### Calculated values of maximum shift of a host atom, outward shift of the neighbours and defect formation energy for barium vacancies

The following table gives the maximum shift of a host atom, outward shift of the neighbours and defect formation energy for 10 barium vacancies. These values come from PET-OMat-S calculations carried out in UPET 0.3.1.

<table>
<tr><th>crystal</th><th>crystal structure</th><th>defect</th><th>max. shift of a host atom (Å)</th><th>mean outward shift of neighbours (Å)</th><th>defect formation energy (eV)</th></tr>
<tr><td>Ba3MgTaNbO9</td><td>P3m1</td><td>Ba vacancy (site 2 of 3), cell of 29 atoms</td><td>0.08</td><td>0.03</td><td>8.2</td></tr>
<tr><td>Ba2ZrTiO6</td><td>Fm-3m</td><td>Ba vacancy, cell of 39 atoms</td><td>0.08</td><td>0.06</td><td>7.9</td></tr>
<tr><td>BaSrTi2O6</td><td>P4mm</td><td>Ba vacancy, cell of 39 atoms</td><td>0.07</td><td>0.04</td><td>7.9</td></tr>
<tr><td>BaTiO3</td><td>P4mm</td><td>Ba vacancy, −1% biaxial strain in the (001) plane, cell of 39 atoms</td><td>0.08</td><td>0.05</td><td>7.7</td></tr>
<tr><td>BaCaGe2O6</td><td>P4/mmm</td><td>Ba vacancy, cell of 39 atoms</td><td>0.09</td><td>0.05</td><td>7.6</td></tr>
<tr><td>Ba2TiO4</td><td>I4/mmm</td><td>Ba vacancy, cell of 34 atoms</td><td>0.17</td><td>0.10</td><td>7.2</td></tr>
<tr><td>BaS</td><td>rock salt</td><td>Ba vacancy, cell of 31 atoms</td><td>0.17</td><td>0.17</td><td>6.6</td></tr>
<tr><td>Ba2CuSeO2</td><td>P4/mmm</td><td>Ba vacancy, cell of 23 atoms</td><td>0.25</td><td>0.14</td><td>5.8</td></tr>
<tr><td>BaRuO3</td><td>P6_3/mmc</td><td>Ba vacancy (site 1 of 2), cell of 39 atoms</td><td>0.32</td><td>0.02</td><td>5.2</td></tr>
<tr><td>BaMn2As2</td><td>I4/mmm</td><td>Ba vacancy, cell of 24 atoms</td><td>0.17</td><td>-0.03</td><td>2.1</td></tr>
</table>

The Ba vacancy in BaRuO3 has the largest maximum shift of a host atom in the table, and the Ba vacancy in BaSrTi2O6 has the smallest maximum shift of a host atom. Where the defect formation energy is higher, the maximum shift of a host atom is usually smaller. Compared with the Ba vacancy in BaMn2As2, the Ba vacancy in Ba2CuSeO2 has a higher defect formation energy (5.8 eV against 2.1 eV) but a larger maximum shift of a host atom (0.25 Å against 0.17 Å), contrary to the trend. Each defect is neutral, and its energy refers to exchange of atoms with the pure elements.